We calculate the band gap and effective hole mass of 9 crystals of three elements with r2SCAN in VASP and collect the values in the table below. The structures come from a prior relaxation with PBE. The formula alone fixes the mean atomic mass, so it is not a calculated result.

```
crystal,structure,band gap (eV),mean atomic mass (u),hole mass (mₑ)
Li4AgCl5,R-3m,3.747,31.29,3.04
Zn3CdO4,Cm,0.717,46.57,0.42
Al3GaO6,R3,5.310,24.67,1.82
Ag3I2Br,P-3m1,1.356,109.55,0.50
Sc2PbS4,Pnma,1.960,60.76,0.62
GeSnO3,Amm2,1.520,47.87,1.64
Al3SbAs2,P3m1,1.046,58.76,0.25
Sc5In3N8,Pmm2,1.332,42.58,0.66
BaSr3O4,Pm-3m,2.925,58.02,0.88
```

Of all entries, Li4AgCl5 reaches the largest effective hole mass (3.04 mₑ), while Al3SbAs2 stays at the smallest (0.25 mₑ). Crystals with a larger band gap mostly have a larger effective hole mass as well. Compare Al3GaO6 with Li4AgCl5: Al3GaO6 has the larger band gap (5.310 eV versus 3.747 eV) but the smaller effective hole mass (1.82 mₑ versus 3.04 mₑ).